Calculated with PBEsol in VASP, the density and volume per atom of 13 crystals of space group Pm-3n are set out below. The mean atomic mass requires no calculation, being determined by the formula.

| crystal | density (g/cm³) | volume per atom (Å³) | mean atomic mass (u) |
|---|---|---|---|
| Au | 18.6 | 17.56 | 197 |
| Re | 20.9 | 14.80 | 186 |
| W | 19.1 | 15.97 | 184 |
| Rh | 12.2 | 13.99 | 103 |
| Y | 4.6 | 31.80 | 89 |
| Rb | 1.6 | 87.10 | 85 |
| Mo3Si | 9.1 | 14.39 | 79 |
| Se | 6.7 | 19.65 | 79 |
| Ga | 6.4 | 18.16 | 70 |
| Ni | 9.2 | 10.58 | 59 |
| Cl | 3.1 | 18.92 | 35 |
| Mg | 1.8 | 22.99 | 24 |
| Na | 1.0 | 36.44 | 23 |

On the whole, a larger volume per atom goes with a lower density. Au is an exception: its volume per atom is larger than that of Mo3Si (17.56 Å³ against 14.39 Å³), yet its density is higher (18.6 g/cm³ against 9.1 g/cm³). Au is denser than Mo3Si even though each of its atoms occupies more volume. Its atoms are heavier on average (197 u compared with 79 u), and as density is the mean atomic mass over the volume per atom, this is what decides it. The values of volume per atom span the interval between Ni, with 10.58 Å³, and Rb, with 87.10 Å³.